For 9 crystals with the fluorite structure we tabulate the lattice parameter a, density of states near the Fermi level and Fermi velocity. These are computed results, obtained with revPBE using GPAW. Unlike the other columns, the mean atomic mass is fixed by the formula and was not computed.

| crystal | a (Å) | DOS within 0.2 eV of the Fermi level (states/eV per atom) | mean Fermi velocity (×10⁵ m/s) | mean atomic mass (u) |
|---|---|---|---|---|
| TiH2 | 4.44 | 0.6 | 1.88 | 16.6 |
| VH2 | 4.24 | 0.5 | 3.25 | 17.7 |
| NiSi2 | 5.47 | 0.3 | 6.84 | 38.3 |
| CoSi2 | 5.39 | 0.4 | 7.24 | 38.4 |
| RuSi2 | 5.71 | 0.8 | 5.29 | 52.4 |
| LuH2 | 5.05 | 0.2 | 7.16 | 59.0 |
| TaAl2 | 6.30 | 1.1 | 3.52 | 78.3 |
| PtSn2 | 6.58 | 0.4 | 9.13 | 144.2 |
| NiPt2 | 5.80 | 1.2 | 2.18 | 149.6 |

There is a tendency, rather than a strict rule, for a higher density of states near the Fermi level to accompany a lower Fermi velocity. The trend does not hold for RuSi2 and VH2. Although the density of states near the Fermi level of RuSi2 is higher (0.8 states/eV per atom against 0.5 states/eV per atom), its Fermi velocity of 5.29 ×10⁵ m/s is higher than the 3.25 ×10⁵ m/s of VH2. Compare also TaAl2 with TiH2. Of the two, TaAl2 has the higher density of states near the Fermi level, 1.1 states/eV per atom as opposed to 0.6 states/eV per atom, and yet the higher Fermi velocity, 3.52 ×10⁵ m/s as opposed to 1.88 ×10⁵ m/s. For the density of states near the Fermi level, the extremes are NiPt2 (1.2 states/eV per atom) and LuH2 (0.2 states/eV per atom), the former being the highest and the latter the lowest.